The table lists the volume per atom, band gap and density of 12 crystals that contain cadmium. All values were calculated with LDA in SIESTA.

| crystal | volume per atom (Å³) | band gap (eV) | density (g/cm³) |
|---|---|---|---|
| MgCd2S3 (P3m1) | 23.61 | 1.636 | 4.05 |
| ZnAlCdAgS4 (I-4) | 20.85 | 1.670 | 4.39 |
| MgIn4CdS8 (F-43m) | 22.28 | 1.465 | 4.54 |
| Cd5Te4Se (I-4) | 32.24 | 0.634 | 5.93 |
| Cd4Hg2SeS5 (P3m1) | 24.87 | 0.289 | 6.06 |
| Cd2Sn2TeS3 (Pmmm) | 23.04 | 0.000 | 6.18 |
| Cd4Pb2Te3Se3 (P3m1) | 32.95 | 0.474 | 6.23 |
| Cd4HgTe5 (Imm2) | 32.64 | 0.434 | 6.55 |
| CdHgSeS (P222_1) | 26.42 | 0.000 | 6.66 |
| Ti2Cd (I4/mmm) | 17.05 | 0.000 | 6.76 |
| CdSe (NiAs type) | 22.31 | 0.000 | 7.12 |
| CdPbTe2 (R-3m) | 29.55 | 0.000 | 8.08 |

Crystals with a higher density tend to have a smaller band gap. Cd4Pb2Te3Se3 and Cd4Hg2SeS5 go against this. Although Cd4Pb2Te3Se3 has the higher density of the two (6.23 g/cm³ and 6.06 g/cm³), its band gap of 0.474 eV is larger than the 0.289 eV of Cd4Hg2SeS5. The mean band gap is 0.843 eV for the 6 crystals that contain sulfur and 0.257 eV for all others.